We calculated the minimum direct gaps of 18 crystals that contain germanium with PBE in CP2K. The table gives the values. The column for mean atomic mass was filled in from the formulas, not from the calculations.

| crystal | minimum direct gap (eV) | mean atomic mass (u) |
|---|---|---|
| CsGeBr3 (cubic perovskite) | 0.76 | 89 |
| LiNbGeO5 (Pnma) | 3.68 | 32 |
| SiGe3O8 (C2/m) | 1.55 | 31 |
| Si5Ge3 (R3m) | 0.95 | 45 |
| Cd2GeSnO6 (R3) | 0.50 | 51 |
| Ge2PbC3 (P3m1) | 0.98 | 65 |
| Y2GeO5 (C2/c) | 4.15 | 41 |
| LiGe2BiO6 (P4/mmm) | 1.44 | 46 |
| Hf2GeN4 (P2_1/m) | 1.55 | 69 |
| Sc4GeSnTe8 (C222) | 0.28 | 99 |
| MgGeO2 (Pm) | 1.42 | 32 |
| Si5Ge9 (R3m) | 0.49 | 57 |
| SiGeO4 (P2) | 4.08 | 27 |
| MgGeC2N4 (C2/m) | 1.59 | 22 |
| Si2GeC3 (P3m1) | 2.67 | 27 |
| GeTe4C (C2) | 0.43 | 99 |
| Sc2ZrGeO7 (Cmc2_1) | 1.79 | 33 |
| Ge2Sb2S5 (Cm) | 0.46 | 61 |

The minimum direct gap ranged from 0.28 eV for Sc4GeSnTe8 to 4.15 eV for Y2GeO5, so these two crystals had the smallest and the largest minimum direct gap in the set. Crystals with a larger minimum direct gap mostly had a lower mean atomic mass. Y2GeO5 did not follow this tendency. Its minimum direct gap was larger than that of MgGeC2N4 (4.15 eV against 1.59 eV), yet its mean atomic mass was higher, at 41 u against 22 u. Among the crystals in the table, 8 contain oxygen. Their mean minimum direct gap came to 2.33 eV, while the remaining crystals averaged 1.02 eV.

These calculations did not show whether all of these crystals can be made, and some of them exist only on paper.